## A table of longitudinal speed of sound and Poisson's ratio for crystals that contain cobalt

The values in the following table, the longitudinal speed of sound and Poisson's ratio of 11 crystals that contain cobalt, were obtained from PET-OMat-S calculations in UPET 0.3.1. The column with the mean atomic mass comes from the formula of each crystal, not from the calculations.

```
crystal	structure	mean atomic mass (u)	longitudinal speed of sound (km/s)	Poisson's ratio
In3CoCu	P3m1	93.4	4.02	0.299
CoCuPdSn	P3m1	86.9	3.66	0.441
LuCo5	P6/mmm	78.3	4.56	0.313
CoNi2W2Si4	P3m1	72.9	5.36	0.366
FeCoRuGe	F-43m	72.1	5.50	0.372
FeCo2Ni	C2/m	58.1	5.60	0.317
ZrCoSi2	Pmn2_1	51.6	6.42	0.311
MnCo2Si	Heusler	50.2	6.72	0.300
CoNi2WSi8	P4mm	48.7	6.67	0.306
Al2CoCu	Pmc2_1	44.1	5.85	0.333
Na3In2CoO6	C2/m	37.8	5.68	0.228
```

On the whole, the longitudinal speed of sound is lower where the mean atomic mass is higher, although the rule is not strict. Not every pair fits, however. Compared with Na3In2CoO6, MnCo2Si has the higher mean atomic mass, 50.2 u against 37.8 u, and still its longitudinal speed of sound of 6.72 km/s is higher than the 5.68 km/s of Na3In2CoO6. The mean longitudinal speed of sound is 6.29 km/s for the 4 crystals that contain silicon and 4.98 km/s for those that do not. At 6.72 km/s, the longitudinal speed of sound of MnCo2Si is the highest in the table. At the other end stands CoCuPdSn, whose longitudinal speed of sound of 3.66 km/s is the lowest.